A worked example: density of states near the Fermi level and maximum atomic spin moment in crystals of three elements

We calculated the density of states near the Fermi level and maximum atomic spin moment of 14 crystals of three elements with LDA, running the calculations in CP2K. The table gathers the results. The geometry of each crystal comes from an earlier relaxation with PBE, a separate method.

```
crystal,structure,DOS within 0.2 eV of the Fermi level (states/eV per atom),max. spin moment of an atom (μB)
AlCo4Ge,P-6m2,1.534,0.00
Mn6GaBi,P-6m2,1.048,2.31
VCo2Pb,Heusler,1.025,1.07
Mn3AsC,Pm-3m,0.990,1.30
CoCu3Ag,Imm2,0.938,1.69
Mn2FeGe,Ama2,0.884,2.02
Cr2SbP,P-6m2,0.792,2.61
Fe2NiCu,P4/mmm,0.768,2.78
CaMnBi2,P4/nmm,0.686,4.21
CsMn2P2,I4/mmm,0.653,2.04
GaFe6Bi,P-6m2,0.638,2.53
Mn2AlSb,P2_1,0.588,2.60
TiCr3O6,R3,0.418,2.95
CrTeC,Pmn2_1,0.343,2.55
```

Sort the rows by maximum atomic spin moment and the density of states near the Fermi level mostly drops as you go, so a larger maximum atomic spin moment usually means a lower density of states near the Fermi level. CaMnBi2 and CrTeC run against this tendency. CaMnBi2 has the larger maximum atomic spin moment of the two (4.21 μB and 2.55 μB), while its density of states near the Fermi level is higher (0.686 states/eV per atom and 0.343 states/eV per atom).

We can also point to Mn6GaBi and CoCu3Ag as an exception. The values of maximum atomic spin moment are 2.31 μB and 1.69 μB, so Mn6GaBi has the larger maximum atomic spin moment. Its density of states near the Fermi level, though, is higher than that of CoCu3Ag, with 1.048 states/eV per atom against 0.938 states/eV per atom. The 3 crystals that contain cobalt have a mean density of states near the Fermi level of 1.166 states/eV per atom. For the others the mean is 0.710 states/eV per atom. Of all the crystals listed, AlCo4Ge has the highest density of states near the Fermi level and CrTeC the lowest density of states near the Fermi level, with 1.534 states/eV per atom and 0.343 states/eV per atom.